**Computed distance to the site's neighbours and change in volume per atom for yttrium-doped crystals that contain oxygen**

The following table summarizes the distance to the site's neighbours and change in volume per atom of 11 yttrium-doped crystals that contain oxygen, as calculated with MACE 0.3.16 at the MACE-MPA-0+D3(BJ) level.

\begin{tabular}{lrrrr}
\hline
crystal & crystal structure & defect & mean distance to neighbours (Å) & change in volume (\%) \\
\hline
SrH4O3 & Pmc2\_1 & Y-doped, cell of 32 atoms & 2.77 & -6.17 \\
BaSr2P2O8 & R-3m & Y-doped, cell of 26 atoms & 2.66 & -3.16 \\
KLaO2 & R-3m & Y-doped, cell of 28 atoms & 2.35 & -1.91 \\
ThSiO4 & I4\_1/amd & Y-doped, cell of 48 atoms & 2.39 & -0.77 \\
Sr3Ti2O7 & I4/mmm & Y-doped, cell of 24 atoms & 2.73 & -0.71 \\
GdB3O6 & C2/c & Y-doped, cell of 40 atoms & 2.51 & -0.43 \\
HfSnO4 & Cmmm & Y-doped, −0.8\% biaxial strain in the (010) plane, cell of 24 atoms & 2.20 & 2.21 \\
ZrHfO4 & Pban & Y-doped, cell of 24 atoms & 2.28 & 2.25 \\
ZnO & zinc blende & Y-doped, cell of 32 atoms & 2.15 & 2.91 \\
MgZnO2 & P3m1 & Y-doped, cell of 36 atoms & 2.18 & 3.11 \\
MgZn2O3 & P3m1 & Y-doped, cell of 36 atoms & 2.18 & 3.21 \\
\hline
\end{tabular}

The largest distance to the site's neighbours in the table is found for Y-doped SrH4O3 (2.77 Å), and the smallest for Y-doped ZnO (2.15 Å). A tendency for the change in volume per atom to be smaller in crystals whose distance to the site's neighbours is larger can be seen in the table. An exception is found for Y-doped Sr3Ti2O7 and Y-doped KLaO2. The distance to the site's neighbours of Y-doped Sr3Ti2O7 is larger (2.73 Å against 2.35 Å), yet its change in volume per atom is larger (−0.71 % against −1.91 %).